Below you'll find 9 crystals with the fcc structure with their elastic constant C12, elastic constant C11 and phonon-limited resistivity at 300 K. These are calculated values. The method was r2SCAN, run in the unnamed plane-wave code.

```
crystal  C12 (GPa)  C11 (GPa)  resistivity from phonons at 300 K (μΩ cm)
Li           11.88      15.45                                          9
Ca           15.71      22.51                                          6
Zr           76.68     113.78                                         35
Ag           92.82     124.05                                          2
Ti          100.16     136.26                                         40
Hf           83.68     142.12                                         30
Cu          143.60     200.94                                          2
Rh          198.96     451.58                                          5
Re          284.43     590.20                                         12
```

Sorting by phonon-limited resistivity at 300 K doesn't bring the elastic constant C12 into any clear order.